The table lists magnetocrystalline anisotropy energy, density and volume per atom for 7 crystals that contain cobalt, calculated with LDA in GPAW 26.7.0. The column of mean atomic mass follows directly from each formula.

| crystal | structure | mean atomic mass (u) | magnetic anisotropy, positive for an easy axis (meV/atom) | density (g/cm³) | volume per atom (Å³) |
|---|---|---|---|---|---|
| Co2NiRh | Pmm2 | 70 | -0.0404 | 10.499 | 11.1 |
| Fe2CoGe | F-43m | 61 | 0.0000 | 9.315 | 10.8 |
| CrCo2Ge | Heusler | 61 | 0.0000 | 9.115 | 11.0 |
| CoNi | P4/mmm | 59 | 0.0766 | 9.694 | 10.1 |
| MnCo | CsCl type | 57 | 0.0000 | 8.817 | 10.7 |
| MnFe3Co2 | P-3m1 | 57 | -0.0186 | 8.968 | 10.5 |
| MnFe2Co | P4/mmm | 56 | 0.0393 | 9.015 | 10.4 |

Magnetocrystalline anisotropy energy: maximum 0.0766 meV/atom (CoNi), minimum -0.0404 meV/atom (Co2NiRh). In most cases, the higher the magnetocrystalline anisotropy energy, the smaller the volume per atom. Compare Fe2CoGe and MnFe3Co2: magnetocrystalline anisotropy energy 0.0000 meV/atom against -0.0186 meV/atom, volume per atom 10.8 Å³ against 10.5 Å³. Here the higher magnetocrystalline anisotropy energy comes with a volume per atom that is larger.